**Mean nearest-neighbour distance and formation energy of crystals that contain indium, calculated values**

For this sheet I ran LDA calculations in SIESTA 5.4.2 on 12 crystals that contain indium. The table gives the resulting mean nearest-neighbour distance and formation energy. The mean atomic mass is not a result of my calculations. It follows directly from the formula.

| crystal | structure | mean nearest-neighbour distance (Å) | formation energy (eV/atom) | mean atomic mass (u) |
|---|---|---|---|---|
| In2Cd3SnO8 | Cm | 2.10 | -1.59 | 58.1 |
| Sc2InN3 | C2/m | 2.21 | -1.75 | 41.1 |
| In2Ge2O5 | P-3m1 | 2.22 | -1.47 | 50.5 |
| Y3Sc3InN7 | R3m | 2.30 | -2.09 | 43.9 |
| Al2Ga2InP5 | Cm | 2.37 | -0.43 | 46.3 |
| InCuSe2 | P-4m2 | 2.45 | -0.35 | 84.1 |
| GaIn2As3 | I-4m2 | 2.55 | -0.24 | 87.4 |
| GaInSe2 | R3m | 2.55 | -0.51 | 85.6 |
| Ga3In4BSb8 | P3m1 | 2.57 | 0.05 | 103.3 |
| In2Cu2Au | P3m1 | 2.58 | -0.04 | 110.7 |
| GaInTeSe | R3m | 2.62 | -0.34 | 97.8 |
| In2TeSe | R3m | 2.73 | -0.38 | 109.1 |

Among these crystals, the mean nearest-neighbour distance of In2TeSe is largest, at 2.73 Å, while that of In2Cd3SnO8 is smallest, at 2.10 Å. In most cases, the crystal with the larger mean nearest-neighbour distance also has the higher mean atomic mass. Not every pair follows this. For Y3Sc3InN7 the mean nearest-neighbour distance is 2.30 Å and for In2Cd3SnO8 it is 2.10 Å, so Y3Sc3InN7 has the larger mean nearest-neighbour distance, yet the mean atomic mass of Y3Sc3InN7, 43.9 u, is lower than that of In2Cd3SnO8, 58.1 u.